The table lists the maximum atomic spin moment, degree of spin polarisation near the Fermi level and density of states near the Fermi level of 15 crystals of three elements. All values were calculated with PBE in PySCF.

\begin{tabular}{lrrrr}
\hline
crystal & structure & max. spin moment of an atom (μB) & degree of spin polarisation (\%) & DOS within 0.2 eV of the Fermi level (states/eV per atom) \\
\hline
Gd3ZnC & Pm-3m & 7.455 & 29 & 0.7 \\
GdAlCu & P6\_3/mmc & 7.370 & 4 & 0.8 \\
Gd3AlC & Pm-3m & 7.222 & 26 & 0.5 \\
DyPdBi & half-Heusler & 5.022 & 98 & 2.5 \\
MnZnNi2 & Pmmm & 3.691 & 4 & 0.4 \\
Li2VTe2 & P-4m2 & 3.340 & 100 & 0.5 \\
Li2VSe2 & P-4m2 & 3.231 & 100 & 0.4 \\
PrLuSn6 & P4/mmm & 2.761 & 20 & 0.6 \\
Cs2MoCl6 & Fm-3m & 1.913 & 100 & 0.8 \\
CoCuAg2 & P-6m2 & 1.826 & 52 & 0.6 \\
BaRuO3 & cubic perovskite & 1.092 & 2 & 0.5 \\
TiCo2Bi & Heusler & 1.081 & 58 & 1.2 \\
PdRu4Si & P-6m2 & 0.710 & 6 & 1.3 \\
TiAlCo2 & P4/mmm & 0.704 & 76 & 0.4 \\
CrMoO6 & P4/mmm & 0.248 & 37 & 0.5 \\
\hline
\end{tabular}

The maximum atomic spin moment of Gd3ZnC is 7.455 μB, the largest in the table. The maximum atomic spin moment of CrMoO6 is 0.248 μB, the smallest. In this table, the maximum atomic spin moment and the density of states near the Fermi level show no clear relation. The maximum atomic spin moment averages 7.349 μB over the 3 crystals that contain gadolinium. Over the rest it averages 2.135 μB.